We calculated the Young's modulus, lattice parameter a and lattice parameter b of 9 crystals of space group P2/m that contain germanium with SevenNet-0, running SevenNet, and the values are set out in the table below.

```
crystal     Young's modulus (GPa)   a (Å)  b (Å)
WGe2SnO8                   215.36  4.6591  3.067
SiGe2SnO8                  298.06  4.4758  2.946
Ge6SeS5                     51.50  6.8224  3.849
Hf2SiGeO8                  293.73  4.6120  3.025
CaLuAl4Ge4                  31.27  6.7764  4.248
BaLuAl4Ge4                  39.68  7.1509  4.310
Li2CoGeO4                  109.96  5.1279  2.927
ZrGe2SnO8                  250.42  4.6912  3.085
Hf2GeSnO8                  236.39  4.7418  3.165
```

- In most cases, a crystal with a higher Young's modulus than another had a smaller lattice parameter a.
- One exception was Ge6SeS5: its Young's modulus was higher than that of CaLuAl4Ge4 (51.50 GPa against 31.27 GPa), yet its lattice parameter a, 6.8224 Å, was larger than the 6.7764 Å of CaLuAl4Ge4.
- Crystals that contain oxygen, of which there were 6, had a mean Young's modulus of 233.99 GPa, compared with 40.82 GPa for all others.